### Point defects in crystals that contain silicon: maximum gap near the Fermi level, defect formation energy and maximum shift of a host atom

The table covers 11 point defects in crystals that contain silicon. Their maximum gap near the Fermi level, defect formation energy and maximum shift of a host atom were not measured but calculated, using PBE as implemented in VASP.

<table>
<tr><th>crystal</th><th>crystal structure</th><th>defect</th><th>max. gap near the Fermi level (eV)</th><th>defect formation energy (eV)</th><th>max. shift of a host atom (Å)</th></tr>
<tr><td>Mg2SiGeO6</td><td>R3</td><td>O interstitial, cell of 41 atoms</td><td>3.798</td><td>2.750</td><td>0.8</td></tr>
<tr><td>SiS2</td><td>I-42d</td><td>S vacancy, cell of 29 atoms</td><td>2.823</td><td>1.195</td><td>0.6</td></tr>
<tr><td>SnSiO4</td><td>I4_1/amd</td><td>O vacancy, cell of 35 atoms</td><td>1.756</td><td>4.454</td><td>0.5</td></tr>
<tr><td>Si3Ge3N8</td><td>P-6</td><td>Cu interstitial, cell of 29 atoms</td><td>2.216</td><td>3.770</td><td>0.3</td></tr>
<tr><td>ZrHfSi2O8</td><td>I-4m2</td><td>Hf-on-Si antisite (site 2 of 2), cell of 36 atoms</td><td>4.671</td><td>0.916</td><td>0.3</td></tr>
<tr><td>Si4SnC5</td><td>I-4m2</td><td>Sn vacancy, cell of 49 atoms</td><td>0.660</td><td>3.261</td><td>0.2</td></tr>
<tr><td>SiSnC2</td><td>P-4m2</td><td>C-on-Si antisite, cell of 32 atoms</td><td>1.072</td><td>4.681</td><td>0.2</td></tr>
<tr><td>Ge2SiN4</td><td>I-42d</td><td>Li interstitial, cell of 29 atoms</td><td>2.085</td><td>2.658</td><td>0.2</td></tr>
<tr><td>SiO2</td><td>P3_121</td><td>Li interstitial, cell of 28 atoms</td><td>5.415</td><td>1.346</td><td>0.1</td></tr>
<tr><td>SiGeO4</td><td>P2_1/c</td><td>Ge-on-Si antisite, cell of 36 atoms</td><td>2.585</td><td>3.102</td><td>0.1</td></tr>
<tr><td>SiC</td><td>P6_3mc</td><td>C vacancy (site 3 of 3), cell of 47 atoms</td><td>0.595</td><td>3.978</td><td>0.1</td></tr>
</table>

In most pairs of crystals, the one with the higher defect formation energy had the smaller maximum gap near the Fermi level. Not every pair followed it. The O vacancy in SnSiO4 had a higher defect formation energy than the Sn vacancy in Si4SnC5 (4.454 eV against 3.261 eV), but a maximum gap near the Fermi level of 1.756 eV, which was larger than the 0.660 eV of the Sn vacancy in Si4SnC5. Defect energies were computed for neutral defects, with atoms exchanged with the pure elements.